This table holds lattice parameter a, transverse speed of sound and elastic constant C11 for 11 crystals of space group I-4m2 that contain phosphorus. The values come from GFN1-xTB calculations run in tblite.

| crystal | a (Å) | transverse speed of sound (km/s) | C11 (GPa) |
|---|---|---|---|
| Al2GaAs2P | 3.98 | 2.9 | 116.0 |
| Al2GaAsP2 | 3.96 | 3.2 | 122.2 |
| AlGa2As2P | 4.01 | 2.7 | 111.5 |
| In3AsP2 | 4.25 | 2.1 | 95.6 |
| GaIn2AsP2 | 4.14 | 2.2 | 106.7 |
| Ga5As4P | 4.06 | 2.5 | 103.2 |
| Ga3As2P | 4.05 | 2.6 | 108.5 |
| Al3Ga4As6P | 4.02 | 2.6 | 107.7 |
| AlIn2AsP2 | 4.16 | 2.3 | 104.0 |
| B3PN2 | 2.80 | 8.4 | 621.4 |
| Al5As2P3 | 3.94 | 3.4 | 122.8 |

The transverse speed of sound and the lattice parameter a tend to move in opposite directions: a higher transverse speed of sound usually comes with a smaller lattice parameter a. An exception appears with AlIn2AsP2 (transverse speed of sound 2.3 km/s, lattice parameter a 4.16 Å) and GaIn2AsP2 (transverse speed of sound 2.2 km/s, lattice parameter a 4.14 Å): the crystal with the higher transverse speed of sound, AlIn2AsP2, has the larger lattice parameter a. B3PN2 tops the table in transverse speed of sound with 8.4 km/s, while In3AsP2 comes last with 2.1 km/s.